## Computed band gap and lattice parameter a for a set of crystals of space group Pm-3m that contain oxygen

We start with 10 crystals of space group Pm-3m that contain oxygen. Their band gap and lattice parameter a were calculated with r2SCAN in VASP 6.6.1, and the table shows the results. The mean atomic mass, by contrast, is not a result of the calculations. It can be found from the formula.

```
crystal	mean atomic mass (u)	band gap (eV)	a (Å)
CaMg3O4	22.12	4.39	4.3991
MgFe3O4	31.98	0.00	4.2583
Mg3FeO4	24.09	0.00	4.2231
Ba3ZnO	98.67	0.00	5.4556
BaCa3O	54.71	0.00	5.3520
Mg3SiO	23.40	0.00	4.1743
CdHg3O4	97.27	0.00	4.8410
Li3AuO	46.76	1.29	3.9175
Ca3ZnO	40.32	0.00	4.8142
Sr3PbO4	66.76	1.87	5.1770
```

A higher mean atomic mass and a larger lattice parameter a tend to go together in these crystals, even if not every crystal fits the pattern. Li3AuO and CaMg3O4 are an example that does not fit. Although the mean atomic mass of Li3AuO is higher (46.76 u, versus 22.12 u for CaMg3O4), its lattice parameter a is smaller (3.9175 Å, versus 4.3991 Å). The 4 crystals that contain magnesium have a mean lattice parameter a of 4.2637 Å, while the rest average 4.9262 Å.